Crystals that contain calcium: minimum direct gaps

Here we collect the minimum direct gaps of 11 crystals that contain calcium. The values come from calculations with HSE06, run in VASP. A separate relaxation with PBEsol gave the crystal structures used here. The mean atomic mass comes from the chemical formula, not from the calculations.

| crystal | mean atomic mass (u) | minimum direct gap (eV) |
|---|---|---|
| Ca3Bi2 (P-3m1) | 107.64 | 0.81 |
| CaZrSeO2 (P4/mmm) | 48.45 | 3.62 |
| Ca3PbO (Pm-3m) | 68.69 | 0.39 |
| CaZrCu2S4 (Pc) | 48.33 | 1.91 |
| CaGeBH (P3m1) | 31.13 | 2.36 |
| Ca6GeSnO2 (P4/mmm) | 46.38 | 0.41 |
| BaCaLi2As2 (P-3m1) | 56.86 | 1.60 |
| Ca3ZnO4 (Pm-3m) | 31.20 | 2.87 |
| CaCrO4 (I4_1/amd) | 26.01 | 3.60 |
| CaHf2PbO6 (Amm2) | 70.03 | 4.48 |
| CsCaHfNbO6 (F-43m) | 54.04 | 3.84 |

The mean atomic mass and the minimum direct gap appear unrelated in this table. Ca3PbO and CaHf2PbO6 match closely in mean atomic mass (68.69 u, 70.03 u). Yet the minimum direct gap of Ca3PbO is 0.39 eV, while that of CaHf2PbO6 is 4.48 eV. In this table, the minimum direct gap of CaHf2PbO6 is the largest, at 4.48 eV. That of Ca3PbO is the smallest, at 0.39 eV. Not all of these crystals may be possible to make. The calculations do not settle this, and some exist only on paper.